This table gives calculated values of minimum direct gap and electronic permittivity for 14 crystals of two elements. The calculations were done with PBE+D3 in Quantum ESPRESSO 7.5. Note for beginners: the structures were not relaxed with the same method. That step was done beforehand with PBE. The mean atomic mass is included for comparison. It follows from the formula rather than from the calculations.

\begin{tabular}{lrrrr}
\hline
crystal & structure & mean atomic mass (u) & minimum direct gap (eV) & electronic relative permittivity \\
\hline
BN & wurtzite & 12.4 & 8.24 & 4.616 \\
SiO2 & I4\_1/amd & 20.0 & 6.49 & 3.264 \\
Si3N4 & P6\_3/m & 20.0 & 4.46 & 4.269 \\
SiC & zinc blende & 20.0 & 4.54 & 6.983 \\
SiC & P3m1 & 20.0 & 2.87 & 7.059 \\
SiC & wurtzite & 20.0 & 3.95 & 7.056 \\
AlN & wurtzite & 20.5 & 4.04 & 4.554 \\
MgF2 & rutile & 20.8 & 6.87 & 2.004 \\
ZnO & rock salt & 40.7 & 1.97 & 5.520 \\
GaN & wurtzite & 41.9 & 1.75 & 6.030 \\
BAs & zinc blende & 42.9 & 3.27 & 9.851 \\
SnO2 & I4\_1/amd & 50.2 & 1.62 & 4.316 \\
K2Se & antifluorite & 52.4 & 2.20 & 3.304 \\
K2Te & antifluorite & 68.6 & 2.18 & 3.478 \\
\hline
\end{tabular}

- The electronic permittivity ranges from 2.004 for MgF2 up to 9.851 for BAs.
- If you compare the mean atomic mass with the electronic permittivity, you will not find any clear pattern here.
- Look at BN 4.616, AlN 4.554, GaN 6.030. One element moves down its group each time, yet the electronic permittivity does not change in a single direction.
- Splitting the table in two is useful here: the 3 crystals that contain carbon average 7.033 in electronic permittivity, and the others average 4.655.